In VASP, with PW91, the density of states near the Fermi level, density and mean nearest-neighbour distance were calculated for 12 crystals of space group I4/mmm, and the table reports the results. Mean atomic masses in the table follow directly from the formulas and are not results of the calculations.

| crystal | mean atomic mass (u) | DOS within 0.2 eV of the Fermi level (states/eV per atom) | density (g/cm³) | mean nearest-neighbour distance (Å) |
|---|---|---|---|---|
| Al6CoNi2 | 37.58 | 0.5 | 4.097 | 2.4479 |
| YC2 | 37.64 | 0.3 | 4.478 | 1.6808 |
| CoNi2Si6 | 38.31 | 0.2 | 4.823 | 2.3293 |
| SrCaCu2O4 | 39.85 | 0.2 | 5.138 | 2.1143 |
| Ti2Nb3N5 | 44.45 | 0.5 | 7.010 | 2.1581 |
| SiGe2 | 57.78 | 0.4 | 5.051 | 2.7337 |
| Si2Sn | 58.29 | 0.5 | 4.844 | 2.6686 |
| LaNi2Si2 | 62.49 | 0.8 | 6.296 | 2.5194 |
| CoNi2Ge6 | 68.01 | 0.4 | 7.180 | 2.4731 |
| Hf3Ti2N5 | 70.12 | 0.4 | 10.590 | 2.1936 |
| MoGe2 | 80.40 | 0.3 | 8.597 | 2.6972 |
| CoNi2Sn6 | 98.73 | 0.4 | 7.971 | 2.7059 |

Where the mean atomic mass is higher, the density is usually higher too. The tendency does not hold for Si2Sn and SrCaCu2O4. Of the two, Si2Sn has the higher mean atomic mass (58.29 u against 39.85 u), while its density is lower: 4.844 g/cm³ against 5.138 g/cm³. Although its atoms are heavier, Si2Sn is the less dense of the two because they take up more room, with a volume per atom of 19.984 Å³ against 12.879 Å³ for SrCaCu2O4. The density ranges from 4.097 g/cm³ for Al6CoNi2 to 10.590 g/cm³ for Hf3Ti2N5. Down one group of the periodic table, the series CoNi2Si6 4.823 g/cm³, CoNi2Ge6 7.180 g/cm³, CoNi2Sn6 7.971 g/cm³ shows a density that increases at each step.